The table collects calculated Poisson's ratio and Young's modulus for 7 crystals of four elements. The method was SevenNet-l3i5, and the program SevenNet.

\begin{tabular}{lrrr}
\hline
crystal & structure & Poisson's ratio & Young's modulus (GPa) \\
\hline
Hf3Nb3Al2C4 & P3m1 & 0.2936 & 216.19 \\
NiCu2PdSn4 & P-3m1 & 0.4136 & 43.97 \\
Cd6Te3Se2S & Cm & 0.3538 & 33.92 \\
RbKNb2O6 & P4/mmm & 0.2472 & 261.69 \\
SiGePb2O8 & Pmmm & 0.2899 & 190.01 \\
CoPdSO & R3m & 0.3918 & 91.95 \\
Gd2LuScO6 & P2\_1/c & 0.3026 & 180.15 \\
\hline
\end{tabular}

Of all the crystals listed, NiCu2PdSn4 has the highest Poisson's ratio (0.4136) and RbKNb2O6 the lowest (0.2472). There is a tendency for Young's modulus and Poisson's ratio to run in opposite directions: a higher Young's modulus generally comes with a lower Poisson's ratio. An exception is Hf3Nb3Al2C4: its Young's modulus is higher than that of SiGePb2O8 (216.19 GPa against 190.01 GPa), yet its Poisson's ratio is higher (0.2936 against 0.2899).